Calculations with PBEsol in Quantum ESPRESSO gave the maximum atomic spin moment and gap between filled and empty levels of 13 phosphorus-doped crystals. These values are collected in the table.

```
crystal    crystal structure                            defect  max. spin moment of an atom (μB)  gap between filled and empty levels (eV)
ScAl2GaO6               Imm2         P-doped, cell of 40 atoms                             0.280                                     0.423
WSeS                       –  P-doped, sheet, cell of 36 atoms                             0.186                                     0.108
Al2O3                   C2/m         P-doped, cell of 60 atoms                             0.281                                     0.366
Y2TaNbO8                  P1         P-doped, cell of 24 atoms                             0.213                                     0.310
Ca2SnO4                 Pbam         P-doped, cell of 28 atoms                             0.400                                     0.164
InAgO2                  R-3m         P-doped, cell of 28 atoms                             0.201                                     0.000
Mg3GaInO6                R3m         P-doped, cell of 33 atoms                             0.327                                     0.000
GeO2                P4_2/mnm         P-doped, cell of 24 atoms                             0.357                                     0.000
C                          –  P-doped, sheet, cell of 32 atoms                             0.052                                     0.137
Sc2O3                   C2/m         P-doped, cell of 45 atoms                             0.309                                     0.172
SiGeS4                   I-4         P-doped, cell of 30 atoms                             0.323                                     0.606
CrBO3                   R-3c         P-doped, cell of 40 atoms                             2.387                                     0.935
HfSiO4                 P-6m2         P-doped, cell of 36 atoms                             0.322                                     1.022
```

For P-doped CrBO3, the maximum atomic spin moment is 2.387 μB. No other crystal here reaches that. At the other end stands P-doped C, with 0.052 μB. The maximum atomic spin moment and the gap between filled and empty levels are not clearly related here. The maximum atomic spin moment is almost equal for P-doped SiGeS4 (0.323 μB) and P-doped HfSiO4 (0.322 μB). The gap between filled and empty levels is not: 0.606 eV for P-doped SiGeS4, 1.022 eV for P-doped HfSiO4.